## Table of lattice parameter c, band gap and Poisson's ratio for crystals of the CdI2 type

Below are 12 crystals of the CdI2 type with their lattice parameter c, band gap and Poisson's ratio. All values were calculated with rVV10 using the unnamed plane-wave code.

```
crystal   c (Å)  band gap (eV)  Poisson's ratio
SiS2     5.8408           1.31            0.234
SiSe2    6.1345           0.30            0.248
ZrTe2    6.7358           0.00            0.233
ZrSe2    6.1744           0.23            0.237
MoSe2    6.5465           0.00            0.264
NiO2     4.2823           0.71            0.255
MgCl2    5.7857           5.11            0.273
WTe2     7.1939           0.00            0.276
MoTe2    7.1747           0.00            0.272
SiO2     4.5560           5.60            0.248
PtS2     5.0319           0.32            0.225
SnCl2    5.6236           1.89            0.318
```

Where the lattice parameter c is larger, the band gap is mostly smaller. An exception: MgCl2, with lattice parameter c 5.7857 Å, has a band gap of 5.11 eV, while NiO2, with lattice parameter c 4.2823 Å, has 0.71 eV. So MgCl2 has the larger lattice parameter c, but its band gap is larger. Nearly equal lattice parameter c does not mean nearly equal band gap. For SiS2 and MgCl2 the lattice parameter c is 5.8408 Å and 5.7857 Å, the band gap 1.31 eV and 5.11 eV.